Results for crystals that contain aluminium: mean nearest-neighbour distance, density and basal-plane lattice thermal conductivity at 300 K

The mean nearest-neighbour distance, density and basal-plane lattice thermal conductivity at 300 K given here for 6 crystals that contain aluminium were obtained by calculation, with PET-OMAD-S as the method and UPET 0.3.1 as the code. The mean atomic mass is not a calculated result. It follows directly from the chemical formula.

| crystal | structure | mean nearest-neighbour distance (Å) | mean atomic mass (u) | density (g/cm³) | basal-plane lattice thermal conductivity at 300 K (W/(m K)) |
|---|---|---|---|---|---|
| NaAlO2 | R-3m | 2.041 | 20.49 | 3.6 | 22.1 |
| AlBP2 | P3m1 | 2.081 | 24.93 | 2.6 | 60.1 |
| AlAgHg2Se4 | I-42m | 2.496 | 106.49 | 6.7 | 0.6 |
| AlIn2SbP2 | I-4m2 | 2.523 | 73.39 | 4.6 | 12.5 |
| AlIn2As3 | I-4m2 | 2.553 | 80.23 | 5.1 | 13.9 |
| AlIn4As5 | R3m | 2.579 | 86.09 | 5.3 | 15.2 |

For most pairs of crystals in the table, the one whose mean atomic mass is higher also has the larger mean nearest-neighbour distance. One exception is AlAgHg2Se4 compared with AlIn2As3. Although the mean atomic mass of AlAgHg2Se4 is higher, at 106.49 u against 80.23 u, its mean nearest-neighbour distance of 2.496 Å is smaller than the 2.553 Å of AlIn2As3. Of the crystals in the table, AlIn4As5 has the largest mean nearest-neighbour distance, at 2.579 Å, and NaAlO2 the smallest mean nearest-neighbour distance, at 2.041 Å.